**Calculated density and volume per atom of crystals that contain niobium**

The table lists 10 crystals that contain niobium with their density and volume per atom. All values were calculated with LDA in SIESTA 5.4.2.

| crystal | structure | density (g/cm³) | volume per atom (Å³) |
|---|---|---|---|
| ZrTaNbN3 | C2/m | 10.449 | 10.782 |
| NaNb2HO6 | R3 | 4.465 | 11.374 |
| KScNb2O6 | I-42m | 5.189 | 11.707 |
| NbSeS | P3m1 | 5.771 | 19.561 |
| Ta4NbWC2N4 | Imm2 | 13.422 | 11.140 |
| NbC | NiAs type | 8.013 | 10.871 |
| Zr2Ti4NbN7 | R-3m | 6.677 | 10.035 |
| Ba2NbSnO6 | P4/mmm | 6.956 | 13.899 |
| NbMo2Ge6 | C222 | 8.838 | 15.044 |
| NbMoAs4 | Cm | 7.909 | 17.095 |

The density ranges from 4.465 g/cm³ for NaNb2HO6 to 13.422 g/cm³ for Ta4NbWC2N4. Knowing the density of a crystal here gives no clear hint about its volume per atom. Divide the mean atomic mass in u by the volume per atom in Å³. Multiply the result by 1.6605. This gives the density in g/cm³.

Volumes calculated with LDA tend to be slightly smaller than measured ones. The densities come out slightly too high as a result. Some crystals in this list exist only on paper. The calculations do not show whether they can be made.